The table lists the density and mean nearest-neighbour distance of 12 crystals of two elements, which I calculated with CHGNet 0.3.0+D3(BJ) in the chgnet package. The mean atomic mass is not a calculated result but follows from the formula.

| crystal | structure | mean atomic mass (u) | density (g/cm³) | mean nearest-neighbour distance (Å) |
|---|---|---|---|---|
| AlN | wurtzite | 20.49 | 3.27 | 1.8901 |
| SnO2 | I4_1/amd | 50.24 | 5.97 | 2.0720 |
| MgCl2 | CdI2 type | 31.74 | 2.37 | 2.5043 |
| ZnS | P6_3mc | 48.72 | 4.14 | 2.3327 |
| BeCl2 | Ibam | 26.64 | 2.09 | 2.0175 |
| SnSe2 | CdI2 type | 92.22 | 6.23 | 2.7291 |
| AlP | zinc blende | 28.98 | 2.39 | 2.3574 |
| SrCl2 | fluorite | 52.84 | 3.12 | 3.0134 |
| BeSe | zinc blende | 43.99 | 4.39 | 2.2108 |
| ScF3 | ReO3 type | 25.49 | 2.55 | 2.0258 |
| SiO2 | C2 | 20.03 | 1.95 | 1.6237 |
| PI3 | R-3 | 102.92 | 4.53 | 2.4738 |

The highest density I found is that of SnSe2 (6.23 g/cm³). The lowest density is that of SiO2 (1.95 g/cm³). Broadly, the mean atomic mass rises with the density across the table, though not in every case. An exception to this tendency: AlN has a density of 3.27 g/cm³, above the 2.37 g/cm³ of MgCl2, but its mean atomic mass (20.49 u) is lower than that of MgCl2 (31.74 u). Although the atoms of MgCl2 are heavier than those of AlN, MgCl2 has the lower density. This is because its volume per atom is larger (22.259 Å³ against 10.392 Å³). The mean density is 2.53 g/cm³ for the 3 crystals that contain chlorine and 3.94 g/cm³ for the remaining ones.